For 16 crystals of space group Pm that contain sulfur, the band gaps were calculated with HSE06@PBE, using GPAW 26.7.0, and are summarised in the table. All calculations were performed on structures relaxed with r2SCAN. Unlike the other values, the mean atomic mass was not calculated but taken from the formula.

```
crystal        mean atomic mass (u)  band gap (eV)
Hg2Pb6Se5S3                   133.5           1.43
Cd2Pb6Se5S3                   122.4           0.93
Zn2Pb6Se5S3                   116.6           1.08
Cd6TeSe3S2                     91.9           1.08
Ba4Ge2TeSe4S3                  88.2           2.36
Zn2Cd2TeSeS2                   78.3           0.95
Zn3HgS4                        65.6           2.17
MgZn2HgS4                      60.5           2.22
Zn2SeS                         60.4           2.59
Zn5HgS6                        60.0           2.42
Mg3Zn3TeSe3S2                  58.1           2.01
Zn4SeS3                        54.6           2.92
Zr2As3PS12                     45.7           2.17
LiAuH2S2                       45.0           1.67
MgZn3S4                        43.6           3.53
ZrSi4Sn3S2O14                  35.3           2.66
```

A larger band gap mostly goes with a lower mean atomic mass. One departure from this is found for Ba4Ge2TeSe4S3 compared with LiAuH2S2. The band gap is larger for Ba4Ge2TeSe4S3 (2.36 eV against 1.67 eV), but the mean atomic mass is higher (88.2 u against 45.0 u). For MgZn3S4, a band gap of 3.53 eV is obtained, the largest in the table. The smallest, 0.93 eV, is obtained for Cd2Pb6Se5S3. Averaged over the 3 crystals that contain cadmium, the band gap is 0.99 eV. For the remaining crystals the average is 2.25 eV.